**Calculated volume per atom, elastic constant C13, elastic constant C44 and elastic constant C11 of crystals that contain silver**

Listed below are 10 crystals that contain silver with their volume per atom, elastic constant C13, elastic constant C44 and elastic constant C11, as computed with SevenNet-0 in SevenNet.

```
crystal            volume per atom (Å³)  C13 (GPa)  C44 (GPa)  C11 (GPa)
TiAl2Ag (P4/mmm)                   16.6      79.62       29.1     114.32
InNiAg (P3m1)                      16.5      76.46        7.2     118.60
Ti2CuAg (P3m1)                     16.3     103.25       29.7     112.07
Ag2SnF6 (P-31m)                    16.3      48.17        7.4      50.86
Al4NiAg3 (R-3m)                    15.8      98.46       35.2     133.25
NiAg2Pt (P3m1)                     15.6      90.29       23.3     237.08
ZnNiAg (P-62m)                     14.5     106.97       35.8     122.45
Co6Ag5Ru3 (P3m1)                   14.2      77.32       19.9     241.62
CaAg2SiO4 (I-42m)                  13.8      39.12       13.2     120.67
LiAgF2 (P4/mmm)                    13.7      48.30       14.4      60.63
```

The elastic constant C13 ranges from 39.12 GPa for CaAg2SiO4 to 106.97 GPa for ZnNiAg. In general, the elastic constant C44 is higher where the elastic constant C13 is higher.

Although InNiAg has a higher elastic constant C13 than CaAg2SiO4 (76.46 GPa and 39.12 GPa), its elastic constant C44 of 7.2 GPa is lower than the 13.2 GPa of CaAg2SiO4. For the 4 crystals that contain nickel, the elastic constant C13 averages 93.05 GPa. The remaining crystals average 65.96 GPa. InNiAg and Co6Ag5Ru3 have nearly the same elastic constant C13 (76.46 GPa and 77.32 GPa) but clearly different values of elastic constant C44 (7.2 GPa and 19.9 GPa).